Computed elastic constant C44 and Young's modulus of selected crystals of space group I-4m2

Below are the elastic constant C44 and Young's modulus of 11 crystals of space group I-4m2. All values were calculated with PET-MAD-S 1.6+D3(BJ) in UPET.

```
crystal     C44 (GPa)  Young's modulus (GPa)
AlGa2P3         64.39                    123
Hg7Se2S5        18.17                     32
Si4GeC5        228.05                    406
ZnCd4Te4Se      20.69                     41
Si4PbC5        163.09                    336
Zn3Te2S         37.89                     73
Al2InSb3        32.12                     62
LuYV2O8         48.79                    139
Al2InP3         53.55                    104
AlGa2Sb3        35.93                     70
In3As2P         35.47                     67
```

The elastic constant C44 and the Young's modulus tend to rise together: a higher elastic constant C44 usually goes with a higher Young's modulus. AlGa2P3 goes against this tendency: its elastic constant C44 is higher than that of LuYV2O8 (64.39 GPa against 48.79 GPa), yet its Young's modulus is lower (123 GPa against 139 GPa). The highest Young's modulus belongs to Si4GeC5, at 406 GPa, while Hg7Se2S5 has the lowest, at 32 GPa.